Table of minimum direct gaps, crystals that contain silver

For 9 crystals that contain silver I calculated minimum direct gaps with mBJ. The runs were done in VASP, and the results are in the table. All calculations use structures relaxed previously with PBEsol. Unlike the other columns, mean atomic mass follows from the formula and was not calculated.

\begin{tabular}{lrr}
\hline
crystal & mean atomic mass (u) & minimum direct gap (eV) \\
\hline
InAgSeS (Cc) & 83 & 1.181 \\
CuAg3S2 (Ibam) & 75 & 1.703 \\
AlAgPt3O8 (R3m) & 65 & 1.579 \\
AgAsS2 (R-3) & 62 & 1.728 \\
AlAgSeS (Cc) & 61 & 2.622 \\
TaNbAg2O6 (R-3) & 59 & 1.688 \\
KAgO2 (Cmcm) & 45 & 2.659 \\
AlAgO2 (P6\_3/mmc) & 42 & 3.788 \\
ScTi2AgO6 (I-42m) & 34 & 1.965 \\
\hline
\end{tabular}

Sorting by mean atomic mass roughly reverses the order by minimum direct gap, with a higher mean atomic mass usually meaning a smaller minimum direct gap. AgAsS2 goes against this: its mean atomic mass is higher than that of TaNbAg2O6 (62 u against 59 u), yet its minimum direct gap is larger (1.728 eV against 1.688 eV). Of all entries, AlAgO2 has the largest minimum direct gap, at 3.788 eV. InAgSeS has the smallest, at 1.181 eV.